Using VASP 6.6.1 at the PBE level, the density and volume per atom were computed for 16 crystals of space group P2_1, and the table below reports them. While the other values are calculated, the mean atomic mass is simply obtained from the chemical formula.

```
crystal	density (g/cm³)	volume per atom (Å³)	mean atomic mass (u)
BeCdO2	5.84	10.90	38.4
Na	1.04	36.58	23.0
Zn2BeTe3	5.34	27.06	87.1
MgMnSi2N4	3.63	10.94	23.9
CdS	4.73	25.34	72.2
NaLaMnMoO6	5.87	11.56	40.9
Ga2BAs3	5.22	19.87	62.5
Li	0.57	20.05	6.9
Ga2SiS	3.70	22.41	49.9
BeH2	0.70	8.67	3.7
MgS	2.09	22.35	28.2
Bi	9.71	35.73	209.0
Mg3B	2.10	16.53	20.9
AlGa2P3	3.44	20.87	43.2
NiGe3	6.93	16.57	69.1
Zn3Se2S	4.77	22.40	64.4
```

Looking at the density column, Bi stands at the top with 9.71 g/cm³, whereas Li, at 0.57 g/cm³, has the lowest density of the table. For most pairs of crystals in the table, the one whose mean atomic mass is higher also has the higher density.

The tendency does not hold for CdS and NaLaMnMoO6. Here the crystal with the higher mean atomic mass is CdS (72.2 u against 40.9 u), but the density of CdS (4.73 g/cm³) is lower than that of NaLaMnMoO6 (5.87 g/cm³). The atoms of CdS are heavier than those of NaLaMnMoO6, yet CdS is less dense. The reason lies in the volume, since each atom occupies 25.34 Å³ in CdS and only 11.56 Å³ in NaLaMnMoO6, and density follows from mass divided by volume per atom. Likewise, Ga2SiS has a higher mean atomic mass than BeCdO2 (49.9 u against 38.4 u), and still the density of Ga2SiS is lower, with 3.70 g/cm³ compared with 5.84 g/cm³. That Ga2SiS is less dense than BeCdO2 while having the heavier atoms is explained entirely by the space per atom. In Ga2SiS it is 22.41 Å³, in BeCdO2 it is 10.90 Å³, and density is the mean atomic mass over the volume per atom.

Because PBE usually gives slightly larger volumes than measured, the densities obtained with it are slightly too low.